The following table collects Poisson's ratio, longitudinal speed of sound and minimum optical phonon frequency for 9 crystals that contain arsenic. These are calculated values, obtained with SevenNet-l3i5 using SevenNet.

| crystal | structure | Poisson's ratio | longitudinal speed of sound (km/s) | min. optical phonon at Γ (cm⁻¹) |
|---|---|---|---|---|
| In4BiAsP2 | R3m | 0.303 | 3.540 | 26.2 |
| TaPb2AsS6 | C2/m | 0.380 | 3.681 | -123.9 |
| Al2In2Sb3As | Pmm2 | 0.329 | 3.760 | 38.3 |
| Ga2In3As5 | C2 | 0.293 | 4.053 | 65.0 |
| Al2GaBAs4 | Cm | 0.299 | 4.967 | 71.8 |
| Al5Sb2As2P | Imm2 | 0.308 | 5.149 | 60.3 |
| Zr3As4 | I-43d | 0.364 | 5.252 | 56.4 |
| Ti2NbAs2C | P3m1 | 0.329 | 5.830 | 78.8 |
| Nb3V3As2 | R32 | 0.330 | 6.399 | 126.5 |

If we compare the longitudinal speed of sound with the minimum optical phonon frequency, we see a general tendency for a higher longitudinal speed of sound to come with a higher minimum optical phonon frequency. Zr3As4 and Ga2In3As5 are one example that goes against this tendency. Zr3As4 has the higher longitudinal speed of sound (5.252 km/s against 4.053 km/s), but its minimum optical phonon frequency is lower: 56.4 cm⁻¹ against 65.0 cm⁻¹. The minimum optical phonon frequency of Nb3V3As2, 126.5 cm⁻¹, is the highest in the table, while that of TaPb2AsS6, -123.9 cm⁻¹, is the lowest.

When reading the phonon frequencies in the table, keep in mind that a negative number marks an imaginary frequency. A structure with an imaginary frequency is not stable in that form.